## Crystals that contain calcium compared by volume per atom, bulk modulus and band gap

We calculated the volume per atom, bulk modulus and band gap of 9 crystals that contain calcium with PBE+D3(BJ), running the calculations in VASP. The table gathers the results.

```
crystal	structure	volume per atom (Å³)	bulk modulus (GPa)	band gap (eV)
SrCa2PbO	P4/mmm	23.967	52.1	0.0
Ca3PbO	Pm-3m	22.216	56.8	0.0
SrCaH4	P4/mmm	14.533	41.5	0.2
SrCaH4	P4/nmm	14.524	41.4	0.4
Ca2I3Br	P3m1	37.538	14.4	3.6
Ca6GeSnO2	P4/mmm	21.134	61.5	0.0
Sr2CaPbO	P4/mmm	25.639	48.2	0.0
Ca2H2BrCl	P4mm	17.532	37.1	4.0
Ca2BrCl3	P3m1	28.515	17.0	4.9
```

As a rough rule, crystals with a larger band gap tend to have a lower bulk modulus. The trend breaks for Ca2H2BrCl and Ca2I3Br: Ca2H2BrCl has a larger band gap (4.0 eV, against 3.6 eV for Ca2I3Br), but the bulk modulus of Ca2H2BrCl is higher, at 37.1 GPa against 14.4 GPa. The 3 crystals that contain bromine have a mean band gap of 4.2 eV. For the others the mean is 0.1 eV.